**Crystals with the wurtzite structure, calculated estimated Vickers hardness, elastic constant C44, lattice parameter c and elastic constant C33**

Below are estimated Vickers hardness, elastic constant C44, lattice parameter c and elastic constant C33 for 10 crystals with the wurtzite structure. These are calculated values, obtained with MACE-MPA-0+D3(BJ) in MACE.

| crystal | estimated Vickers hardness (GPa) | C44 (GPa) | c (Å) | C33 (GPa) |
|---|---|---|---|---|
| AlN | 16.3 | 106 | 4.96 | 237.17 |
| GaN | 15.1 | 82 | 5.21 | 357.91 |
| InN | 7.8 | 48 | 5.74 | 191.94 |
| GaP | 6.1 | 34 | 6.34 | 195.55 |
| GaAs | 5.2 | 28 | 6.60 | 161.68 |
| InP | 4.2 | 26 | 6.85 | 119.70 |
| GaSb | 4.1 | 23 | 7.06 | 117.47 |
| AlSb | 3.7 | 22 | 7.08 | 100.54 |
| InAs | 3.3 | 19 | 7.11 | 112.05 |
| InSb | 2.7 | 16 | 7.52 | 81.77 |

Ranking the crystals by estimated Vickers hardness gives the reverse of the ranking by lattice parameter c. Of the crystals listed, 3 contain nitrogen. Their mean lattice parameter c is 5.30 Å, against 6.94 Å for the others. The lattice parameter c grows at each step down the group in the series InN 5.74 Å, InP 6.85 Å, InAs 7.11 Å, InSb 7.52 Å.